Calculations with LDA in GPAW provided the minimum direct gaps of 11 crystals of four elements, which are summarized in the table below. Structural relaxation had been done separately, with PBEsol, prior to the calculations reported here. The mean atomic mass requires no calculation of the crystal. It is obtained from the formula alone.

```
crystal            minimum direct gap (eV)  mean atomic mass (u)
Al2GaInN4 (Pm)                        1.72                  36.8
Sn2Pb3Te4Se (Cm)                      0.25                 144.8
SrCaSn2O6 (Fm-3m)                     1.44                  46.1
Li3TlH8N4 (I-4)                       1.57                  18.1
Be3CdSeS3 (P3m1)                      1.99                  39.3
BaTiAl2O6 (R32)                       1.64                  33.5
LaLuAl2O6 (I-42m)                     3.76                  46.4
SrLaGaO4 (I4mm)                       3.47                  51.5
Y2ScAlO6 (R-3)                        4.33                  34.6
Ti2SnPb3O9 (P4mm)                     2.05                  65.3
KLaTi2O6 (Pmm2)                       2.04                  37.0
```

The largest minimum direct gap in the table belongs to Y2ScAlO6, at 4.33 eV, and the smallest to Sn2Pb3Te4Se, at 0.25 eV. The mean atomic mass does not follow the minimum direct gap in any evident way for this set of crystals. Crystals that contain tin, of which there are 3, show a mean minimum direct gap of 1.25 eV, while the other crystals average 2.56 eV.